Work function, mean nearest-neighbour distance and surface energy across films that contain thorium

The numbers below are calculated, not measured: work function, mean nearest-neighbour distance and surface energy for 11 films that contain thorium, obtained with PBEsol in the unnamed plane-wave code.

```
crystal,crystal structure,film,work function (eV),mean nearest-neighbour distance (Å),surface energy (J/m²)
ThRh2Si2(100),I4/mmm,8.1 Å,4.19,2.4860,2.02
ThRhSi3(100),I4mm,8.5 Å,3.93,2.4917,1.46
ThCoSi3(100),I4mm,10.3 Å,4.03,2.3904,1.58
ThGaSi(100),I-4m2,4.2 Å,3.74,2.6283,1.38
ThGaRh(10-10),P-62m,6.1 Å,2.92,2.6737,1.63
ThBi2(100),P4/nmm,6.8 Å,3.93,3.1965,1.04
ThRu2B2(001),Fddd,7.5 Å,3.29,2.1700,2.49
ThLuAl6(11-20),P-6m2,6.3 Å,3.87,2.8025,1.53
ThPdSn(110),half-Heusler,11.9 Å,3.52,2.8075,1.48
ThCd3(0001),P6_3/mmc,9.8 Å,3.59,3.0310,1.05
ThCu2(10-11),P6/mmm,10.1 Å,3.24,2.6137,1.35
```

If you sort by mean nearest-neighbour distance, ThBi2(100) comes out on top with 3.1965 Å and ThRu2B2(001) at the bottom with 2.1700 Å. Looking down the columns, crystals with a larger mean nearest-neighbour distance usually show a lower surface energy. For ThGaRh(10-10) and ThRhSi3(100), the mean nearest-neighbour distance is 2.6737 Å and 2.4917 Å, and the surface energy is 1.63 J/m² and 1.46 J/m². Here the crystal with the larger mean nearest-neighbour distance has the higher surface energy, against the tendency.